This table gathers 6 films with (110) faces and gives the work function and density of states near the Fermi level of each, as vdW-DF predicts them in SIESTA 5.4.2. The atomic positions and cell shapes are relaxed beforehand with PBE.

```
crystal       crystal structure    film  work function (eV)  DOS within 0.2 eV of the Fermi level (states/eV per atom)
MnCo3(110)                 Pmmm   6.1 Å               4.519                                                       1.23
Al2CoRu(110)            Heusler   6.2 Å               4.579                                                       0.99
AlFe2W(110)             Heusler   6.2 Å               4.507                                                       0.90
TiCo(110)             CsCl type   8.4 Å               3.660                                                       0.86
MnNi(110)                P4/mmm  10.4 Å               4.402                                                       0.56
TiC(110)              rock salt  15.3 Å               3.781                                                       0.32
```

- No crystal here has a work function above that of Al2CoRu(110), 4.579 eV, and none falls below that of TiCo(110), 3.660 eV.
- Crystals with a higher density of states near the Fermi level mostly have a larger work function as well.
- Compare MnCo3(110) with Al2CoRu(110). The density of states near the Fermi level is higher for MnCo3(110), 1.23 states/eV per atom against 0.99 states/eV per atom, and still the work function of MnCo3(110) is smaller: 4.519 eV against 4.579 eV.